This table lists the work function and density of states near the Fermi level of 12 single layers that contain sulfur. All values were calculated with PBE in CP2K 2026.2. Keep in mind where the structures come from. They were relaxed earlier with PBE+D3(BJ).

```
crystal,work function (eV),DOS within 0.2 eV of the Fermi level (states/eV per atom)
ScNbS4,6.238,0.10
Ta2PdS6,5.453,0.15
TaNbPdS6,5.689,0.16
Nb2NiS5,5.535,0.22
Zr4Te6SeS,4.940,0.23
Hf3TaSe7S,5.037,0.32
NbCrS4,5.998,0.35
TaNbS2O2,6.096,0.39
HfNbS4,5.439,0.41
NbSnS4,5.779,0.45
NbMoS4,6.018,0.49
HfTaTe2S2,4.645,0.52
```

- Which crystal has the largest work function? It is ScNbS4, at 6.238 eV. The smallest belongs to HfTaTe2S2, at 4.645 eV.
- In this table, knowing the work function of a crystal tells you little about its density of states near the Fermi level. The two are not clearly linked.
- The work function of Ta2PdS6 is 5.453 eV. That of HfNbS4 is 5.439 eV, almost the same. The density of states near the Fermi level values are 0.15 states/eV per atom and 0.41 states/eV per atom. These differ clearly.